The table below lists the extinction coefficient at 589 nm and band gap of 11 crystals that contain cadmium, calculated with r2SCAN in VASP 6.6.1.

| crystal | structure | extinction coefficient at 589 nm | band gap (eV) |
|---|---|---|---|
| RbCdF3 | cubic perovskite | 0.00 | 3.9 |
| Mg5CdO6 | P-6m2 | 0.00 | 2.2 |
| CdCu2SiSe4 | I-42m | 0.50 | 0.7 |
| CdS | rock salt | 0.00 | 0.7 |
| CdCu2SiTe4 | I-4 | 0.70 | 0.7 |
| CdTe | P3_121 | 0.25 | 0.6 |
| CdCu2SiTe4 | Ama2 | 0.79 | 0.5 |
| Cd2Si | antifluorite | 3.35 | 0.0 |
| GaCd2AgO4 | Ama2 | 0.37 | 0.0 |
| CdHgSn2Se2 | Pccm | 2.97 | 0.0 |
| CdCu2SnSe4 | I-42m | 0.78 | 0.0 |

In most cases, the crystals with the larger band gap showed the lower extinction coefficient at 589 nm. Against the tendency, CdCu2SiTe4 (Ama2) shows a larger band gap than GaCd2AgO4 (0.5 eV vs. 0.0 eV), while its extinction coefficient at 589 nm is higher (0.79 vs. 0.37).